Here we look at 8 lead-doped crystals. Their maximum gap near the Fermi level and maximum atomic spin moment, given in the table, come from calculations with HSE06 carried out in the unnamed code. The crystal structures used here had been relaxed beforehand with another method, r2SCAN.

| crystal | crystal structure | defect | max. gap near the Fermi level (eV) | max. spin moment of an atom (μB) |
|---|---|---|---|---|
| Al2O3 | R3m | Pb-doped, cell of 35 atoms | 2.361 | 0.185 |
| Ga2InP3 | I-4m2 | Pb-doped, cell of 30 atoms | 1.086 | 0.101 |
| AlGaB4N6 | Cm | Pb-doped, cell of 72 atoms | 2.201 | 0.215 |
| Zn2AlCuS4 | I-42m | Pb-doped, cell of 40 atoms | 1.620 | 0.146 |
| La2O3 | P-3m1 | Pb-doped, cell of 45 atoms | 3.207 | 0.168 |
| Al4Ga3P7 | R3m | Pb-doped, cell of 42 atoms | 1.135 | 0.106 |
| Ga2S3 | P6_1 | Pb-doped, cell of 30 atoms | 1.645 | 0.247 |
| Mg2InAgTe4 | I-42m | Pb-doped, cell of 40 atoms | 0.926 | 0.131 |

There is a general tendency for the maximum atomic spin moment to be larger in crystals whose maximum gap near the Fermi level is larger, even if not every pair follows it. A case that runs against it is Pb-doped La2O3, whose maximum gap near the Fermi level of 3.207 eV exceeds the 1.645 eV of Pb-doped Ga2S3, while its maximum atomic spin moment of 0.168 μB is smaller than the value for Pb-doped Ga2S3, 0.247 μB.